For 9 crystals that contain fluorine, this entry gives densities as obtained from BLYP calculations in VASP. Only the formula is needed for the mean atomic mass, which is therefore not a result of the calculations.

```
crystal	density (g/cm³)	mean atomic mass (u)
TlF (I4/mmm)	7.66	111.7
PbF2 (fluorite)	7.31	81.7
TaF3 (ReO3 type)	5.47	59.5
CdF2 (fluorite)	5.96	50.1
GaF (zinc blende)	3.09	44.4
CuF2 (CdI2 type)	3.83	33.8
MnF2 (rutile)	3.69	31.0
KFeF3 (cubic perovskite)	3.41	30.4
KF (rock salt)	2.37	29.0
```

A higher mean atomic mass goes, on the whole, with a higher density. Against the trend, GaF combines a higher mean atomic mass than MnF2 (44.4 u versus 31.0 u) with a lower density (3.09 g/cm³ versus 3.69 g/cm³). Volumes per atom of 23.8 Å³ for GaF and 13.9 Å³ for MnF2 explain the order. The atoms of GaF are heavier, yet they take up more room by a greater factor, so GaF is the less dense crystal. Between KF, at 2.37 g/cm³, and TlF, at 7.66 g/cm³, lie all other densities of the table.